**A comparison of volume per atom, band gap on the k-point mesh and formation energy across crystals that contain vanadium**

This table summarises the volume per atom, band gap on the k-point mesh and formation energy of 8 crystals that contain vanadium. The values are not measured but were calculated with PBE+U in VASP. Gaps under 0.1 eV are given as zero. Of the quantities listed, only the mean atomic mass is independent of the calculations, since it is fixed by the formula.

\begin{tabular}{lrrrrr}
\hline
crystal & structure & volume per atom (Å³) & gap on the k-point mesh (eV) & formation energy (eV/atom) & mean atomic mass (u) \\
\hline
VTl3F8 & Cmcm & 21.6 & 0.94 & -2.494 & 68.01 \\
V8MnHg3O16 & Pm & 12.5 & 0.76 & -2.090 & 47.15 \\
K3TmV2O8 & P-3m1 & 16.9 & 3.41 & -2.749 & 36.86 \\
Sr2VP2O9 & Cc & 12.5 & 1.55 & -3.082 & 30.87 \\
ScV3CoO8 & Cc & 11.4 & 1.36 & -2.615 & 29.59 \\
LiV8GaO16 & P-1 & 11.7 & 1.27 & -2.369 & 28.47 \\
V7FeO12F4 & Amm2 & 11.1 & 0.00 & -2.558 & 28.35 \\
Li6V2CrF18 & C2/m & 11.0 & 0.93 & -3.073 & 19.91 \\
\hline
\end{tabular}

The volume per atom ranges from 11.0 Å³ for Li6V2CrF18 to 21.6 Å³ for VTl3F8. In general, the volume per atom increases with the mean atomic mass, although the correspondence is not strict. V8MnHg3O16 departs from this trend. Its mean atomic mass is higher than that of K3TmV2O8 (47.15 u against 36.86 u), yet its volume per atom is smaller (12.5 Å³ against 16.9 Å³).